Poisson's ratio, Debye temperature, longitudinal speed of sound and volume per atom of crystals that contain arsenic

The table below holds calculated values of Poisson's ratio, Debye temperature, longitudinal speed of sound and volume per atom for 7 crystals that contain arsenic. All of them come from SevenNet-l3i5 runs in SevenNet.

| crystal | structure | Poisson's ratio | elastic Debye temperature (K) | longitudinal speed of sound (km/s) | volume per atom (Å³) |
|---|---|---|---|---|---|
| Li2NbAsO6 | R-3 | 0.2356 | 732.37 | 8.132 | 10.01 |
| Al8AsP7 | P3m1 | 0.2948 | 479.45 | 7.396 | 21.14 |
| AlGa4SbAsP3 | Cm | 0.2750 | 329.72 | 5.072 | 22.93 |
| Al3SbAs2 | C222_1 | 0.3114 | 296.34 | 5.043 | 26.10 |
| NiPt3As8 | R-3 | 0.3434 | 280.53 | 4.505 | 18.05 |
| LaAs3O9 | C222_1 | 0.3273 | 291.40 | 4.365 | 16.25 |
| In3AuAs3P | Amm2 | 0.3252 | 200.06 | 3.562 | 27.63 |

In most pairs of crystals, the one with the higher Poisson's ratio has the lower Debye temperature. Al8AsP7 breaks the pattern relative to AlGa4SbAsP3. Its Poisson's ratio is higher (0.2948 against 0.2750), and still its Debye temperature is higher (479.45 K against 329.72 K). Li2NbAsO6 shows the lowest Poisson's ratio, 0.2356, and NiPt3As8 the highest, 0.3434.